**Computed density of states near the Fermi level and defect formation energy of selected tungsten vacancies**

For 12 tungsten vacancies, we calculated the density of states near the Fermi level and defect formation energy with PBE, using VASP 6.6.1, and collect the results in the following table.

```
crystal,crystal structure,defect,DOS within 0.4 eV of the Fermi level (states/eV per atom),defect formation energy (eV)
W2MoSi6,Fmmm,"W vacancy, cell of 26 atoms",0.2,3.291
W4MoN5,P-6m2,"W vacancy (site 1 of 2), cell of 39 atoms",0.4,-2.732
WSiGe,Pm,"W vacancy (site 4 of 4), cell of 23 atoms",0.2,1.839
WSiC2,P6_3mc,"W vacancy, cell of 31 atoms",0.4,2.249
IrWO6,P4/mmm,"W vacancy, cell of 31 atoms",0.5,14.305
Ni3W2Si,P6_3/mmc,"W vacancy, cell of 35 atoms",0.9,2.802
PtW,P4/mmm,"W vacancy, cell of 31 atoms",0.8,1.233
Ta2WMoN4,P-6m2,"W vacancy, cell of 31 atoms",0.4,1.345
ZrW2,I4_1/amd,"W vacancy, −2.4% biaxial strain in the (001) plane, cell of 23 atoms",0.7,3.744
W3MoB8,P3m1,"W vacancy (site 2 of 3), cell of 47 atoms",0.3,2.212
Nb2WCN2,P3m1,"W vacancy, cell of 23 atoms",0.4,4.915
TaWSe4,–,"W vacancy, sheet, cell of 35 atoms",0.5,3.869
```

Knowing the defect formation energy of a crystal in this set tells one little about its density of states near the Fermi level. The highest defect formation energy in the table belongs to the W vacancy in IrWO6, with 14.305 eV, and the lowest defect formation energy to the W vacancy in W4MoN5, with -2.732 eV.

The defects are neutral, and their energies refer to atoms exchanged with the pure elements.